Computed band gap, electron affinity and mean nearest-neighbour distance for films with (100) faces that contain oxygen

The table lists the band gap, electron affinity and mean nearest-neighbour distance of 13 films with (100) faces that contain oxygen, calculated with PBEsol in Quantum ESPRESSO 7.5.

| crystal | crystal structure | film | band gap (eV) | electron affinity (eV) | mean nearest-neighbour distance (Å) |
|---|---|---|---|---|---|
| Ba2CaB2O6(100) | C2/m | 4.2 Å | 2.3 | 1.4 | 1.70 |
| Li2GeO3(100) | Cmc2_1 | 4.8 Å | 3.7 | 2.4 | 1.79 |
| ZrO2(100) | C2/m | 19.0 Å | 4.3 | 2.8 | 2.00 |
| YCrO3(100) | Pnma | 11.0 Å | 0.4 | 3.5 | 1.99 |
| KLaTi2O6(100) | I-42m | 10.9 Å | 2.4 | 3.8 | 1.99 |
| ZrTiO4(100) | I-4m2 | 5.8 Å | 2.6 | 4.0 | 1.89 |
| TaNbO5(100) | Pmn2_1 | 7.7 Å | 2.5 | 4.1 | 1.86 |
| NbGaO4(100) | C2/m | 17.9 Å | 3.4 | 4.4 | 1.89 |
| Hf2Ti2SO7(100) | – | 8 Å, S at the surface | 2.9 | 4.5 | 1.94 |
| HfTiO4(100) | P-42_1m | 9.4 Å | 3.0 | 4.5 | 1.89 |
| GeO2(100) | P4_12_12 | 7.5 Å | 2.7 | 4.9 | 1.75 |
| TiSnO4(100) | Pmn2_1 | 9.2 Å | 1.5 | 4.9 | 1.89 |
| ZrGeO4(100) | Cmmm | 13.1 Å | 1.2 | 6.6 | 1.91 |

Ranked by band gap, the crystals show no orderly sequence in electron affinity.